Minimum direct gap and electron affinity of films that contain arsenic

Here we look at 11 films that contain arsenic. For each one, the minimum direct gap and electron affinity were computed with r2SCAN, using the unnamed code, and the results are collected in the table. The structures used here were relaxed beforehand with PBEsol, another method.

```
crystal	crystal structure	film	minimum direct gap (eV)	electron affinity (eV)
GaIn2As3(11-20)	P3m1	8.4 Å	1.311	3.862
AlGa2BAs4(11-20)	P3m1	3.8 Å	1.721	3.880
In2SbAs(11-20)	R3m	8.9 Å	1.048	3.900
Ga4InAs5(11-20)	R3m	8.1 Å	1.546	3.908
AlGaIn2As4(010)	Cm	8.3 Å	1.567	3.915
Ga2AsP(110)	I-42d	17.7 Å	1.549	4.129
AlGaInAs3(110)	C222_1	11.0 Å	0.482	4.220
In2AsN(11-20)	R3m	5.8 Å	0.802	4.565
GaInAs2(11-20)	R3m	6.2 Å	0.886	4.630
Ga2SbAs(11-20)	R3m	6.3 Å	0.565	4.710
Al5As2P3(100)	Imm2	5.9 Å	0.794	5.133
```

The largest minimum direct gap belongs to AlGa2BAs4(11-20) (1.721 eV), the smallest to AlGaInAs3(110) (0.482 eV). In this table, electron affinity and minimum direct gap tend to pull against each other, with a larger electron affinity in most cases pairing with a smaller minimum direct gap. Not every pair follows this rule. AlGaIn2As4(010) has a larger electron affinity than GaIn2As3(11-20) (3.915 eV against 3.862 eV), yet its minimum direct gap is larger: 1.567 eV against 1.311 eV. A close match in electron affinity does not mean a close match in minimum direct gap. With 3.880 eV and 3.900 eV, AlGa2BAs4(11-20) and In2SbAs(11-20) are nearly equal in electron affinity, yet their minimum direct gap is 1.721 eV and 1.048 eV.